The table lists the ionisation energy, band gap and electron affinity of 8 films with (11-20) faces, calculated with r2SCAN+D4 in the unnamed plane-wave code. The crystal structures had been relaxed beforehand with PBEsol.

\begin{tabular}{lrrrrr}
\hline
crystal & crystal structure & film & ionisation energy (eV) & band gap (eV) & electron affinity (eV) \\
\hline
Al2O3(11-20) & R-3 & 4.8 Å & 7.32 & 4.215 & 3.105 \\
Na3I2Br(11-20) & P-6m2 & 8.6 Å & 6.48 & 4.365 & 2.118 \\
Al2GaAs3(11-20) & P3m1 & 10.0 Å & 5.47 & 1.039 & 4.431 \\
In2AsP(11-20) & R3m & 6.3 Å & 5.25 & 0.735 & 4.516 \\
GaIn3N4(11-20) & R3m & 8.6 Å & 5.35 & 0.685 & 4.661 \\
InF3(11-20) & R-3c & 10.8 Å & 10.08 & 3.746 & 6.332 \\
GaInSb2(11-20) & R3m & 6.7 Å & 4.77 & 0.218 & 4.552 \\
ZnHgSeS(11-20) & P3m1 & 10.1 Å & 5.74 & 1.407 & 4.330 \\
\hline
\end{tabular}

A larger band gap mostly goes with a higher ionisation energy. An exception is Na3I2Br(11-20): its band gap is larger than that of InF3(11-20) (4.365 eV against 3.746 eV), yet its ionisation energy is lower (6.48 eV against 10.08 eV).